Calculated minimum direct gaps of crystals that contain sulfur

For 17 crystals that contain sulfur, the minimum direct gaps listed here come from calculations with HSE06@PBE, carried out in GPAW. The geometry of each crystal came from an earlier relaxation with r2SCAN+D3(BJ), a method other than the one used for the values here. One column stands apart: the mean atomic mass is read off the formula, not obtained from the calculations.

| crystal | structure | mean atomic mass (u) | minimum direct gap (eV) |
|---|---|---|---|
| Ga4In4Se7S | Pm | 82.69 | 1.2 |
| Bi2S3 | R-3m | 102.83 | 1.3 |
| ZrHfSe3S | Cm | 89.78 | 1.3 |
| W2Mo2Te5S3 | Pm | 107.81 | 1.3 |
| GaIn3Se2S2 | Pm | 79.53 | 1.4 |
| Ga3InSe3S | P3m1 | 74.12 | 1.4 |
| Sn3Se4S2 | R3 | 81.79 | 1.7 |
| Mo4Se7S | R3m | 80.72 | 1.8 |
| Ga4Se3S | Cm | 68.48 | 1.9 |
| In2SeS | Cm | 85.17 | 2.1 |
| Hg3SO6 | P3_121 | 72.98 | 2.2 |
| WS2 | P6_3/mmc | 82.65 | 2.3 |
| ZrHfSn2S8 | Pm | 63.63 | 2.3 |
| SI | Aea2 | 79.48 | 2.4 |
| HfS2 | CdI2 type | 80.87 | 2.9 |
| SiS2 | P4_2/nmc | 30.74 | 3.0 |
| LiH3CS3 | Pna2_1 | 14.77 | 3.7 |

Broadly speaking, a larger minimum direct gap goes hand in hand with a lower mean atomic mass in this table. The comparison between WS2 and Ga3InSe3S breaks the pattern. The minimum direct gap is 2.3 eV for WS2 and 1.4 eV for Ga3InSe3S, but the mean atomic mass of WS2, 82.65 u, is higher than the 74.12 u found for Ga3InSe3S.

The calculations leave aside whether these crystals can all be synthesised, and indeed some of them are known only on paper.